### Density of states near the Fermi level, outward shift of the neighbours and maximum shift of a host atom of selected indium vacancies

The density of states near the Fermi level, outward shift of the neighbours and maximum shift of a host atom of 16 indium vacancies were determined by PBEsol calculations in VASP 6.6.1 and are presented below.

```
crystal     crystal structure                                                                 defect  DOS within 0.4 eV of the Fermi level (states/eV per atom)  mean outward shift of neighbours (Å)  max. shift of a host atom (Å)
InAuSb2                  P3m1                                           In vacancy, cell of 35 atoms                                                      0.565                                 -0.72                            1.2
In7Bi                   P-6m2                             In vacancy (site 3 of 3), cell of 23 atoms                                                      0.532                                 -0.03                            0.0
In2Ni            antifluorite                                           In vacancy, cell of 23 atoms                                                      0.464                                  0.07                            0.1
InN                    I4/mmm  In vacancy, −2.4% biaxial strain in the (001) plane, cell of 31 atoms                                                      0.424                                  0.14                            0.2
In3Ni2                  P-3m1                            In vacancy (11-fold site), cell of 29 atoms                                                      0.419                                 -0.09                            0.3
InAgTeS                   R3m                                           In vacancy, cell of 27 atoms                                                      0.417                                  0.05                            0.3
GaIn2Sb3                 P3m1                             In vacancy (site 2 of 2), cell of 23 atoms                                                      0.400                                 -0.47                            0.5
AlIn2SbP2               P-3m1                                           In vacancy, cell of 23 atoms                                                      0.384                                  0.12                            0.4
GaInSe2                P4/mmm                                           In vacancy, cell of 31 atoms                                                      0.364                                  0.03                            0.1
GaIn2SbAs2               P3m1                   In vacancy (next to 3 As and 1 Sb), cell of 23 atoms                                                      0.345                                 -0.40                            0.6
In7Pt3                  Im-3m                             In vacancy (7-fold site), cell of 39 atoms                                                      0.316                                 -0.09                            0.4
AlIn2Sb2N                P3m1                             In vacancy (3-fold site), cell of 23 atoms                                                      0.307                                  0.38                            1.0
InCuSnO4                 Imma                                           In vacancy, cell of 27 atoms                                                      0.306                                  0.13                            0.3
In4Sb3As                  R3m                             In vacancy (site 4 of 4), cell of 31 atoms                                                      0.275                                 -0.44                            0.4
In2Ag9Au               P4/mmm                                           In vacancy, cell of 23 atoms                                                      0.265                                 -0.04                            0.1
MnIn2FeO6               P-6m2                                           In vacancy, cell of 29 atoms                                                      0.257                                  0.29                            0.4
```

No consistent trend connects the outward shift of the neighbours with the density of states near the Fermi level in the present data. Of all entries, the In vacancy in InAuSb2 shows the highest density of states near the Fermi level, 0.565 states/eV per atom, whereas the density of states near the Fermi level of the In vacancy in MnIn2FeO6, 0.257 states/eV per atom, is the lowest.